# Screening results: minimum optical phonon frequency, Young's modulus and elastic constant C11 for crystals that contain gallium

We ran PET-MAD-S 1.6+D3(BJ) calculations in UPET 0.3.1 for 16 crystals that contain gallium. The table gives the resulting minimum optical phonon frequency, Young's modulus and elastic constant C11 for each of them.

```
crystal            min. optical phonon at Γ (cm⁻¹)  Young's modulus (GPa)  C11 (GPa)
GaTlTeSe (P-6m2)                             15.56                  36.79      66.18
GaIn3TeSe3 (P3m1)                            17.71                  39.02      69.14
GaIn3Se3S (P3m1)                             19.60                  43.18      77.27
GaTlGe2Te2 (R3m)                             30.69                  44.47      71.28
Ga2In2SeS3 (P3m1)                            21.80                  47.03      90.98
GaSe (P-6m2)                                 18.27                  48.71     100.06
AlGa4Sb5 (I-4)                               67.83                  71.25      83.19
Al3GaBiAs3 (R3m)                             39.33                  86.80     110.65
Al3Ga4As7 (R3m)                              36.05                 101.45     130.29
AlGa4As5 (R3m)                               44.14                 102.02     129.41
GaBAsN (P-6m2)                               28.41                 102.53     400.82
AlGaInP3 (P3m1)                              57.83                 104.80     137.07
GaInAsN (P3m1)                               32.13                 105.34     143.59
Ga4SbAsP2 (I-4)                              79.38                 105.57     106.91
AlGa4P5 (I-4)                               113.95                 123.68     137.28
ScGaInN3 (P3m1)                             109.93                 284.29     403.06
```

There is a general tendency for a higher minimum optical phonon frequency to come with a higher Young's modulus, with some exceptions. An exception to this trend shows up with GaInAsN and AlGa4Sb5. Although GaInAsN has the higher Young's modulus of the two (105.34 GPa against 71.25 GPa), its minimum optical phonon frequency is lower, at 32.13 cm⁻¹ against 67.83 cm⁻¹. Close in Young's modulus (105.34 GPa and 105.57 GPa), GaInAsN and Ga4SbAsP2 still end up well apart in minimum optical phonon frequency (32.13 cm⁻¹ and 79.38 cm⁻¹). The mean minimum optical phonon frequency is 83.72 cm⁻¹ among the 3 crystals that contain phosphorus and 37.03 cm⁻¹ among the rest.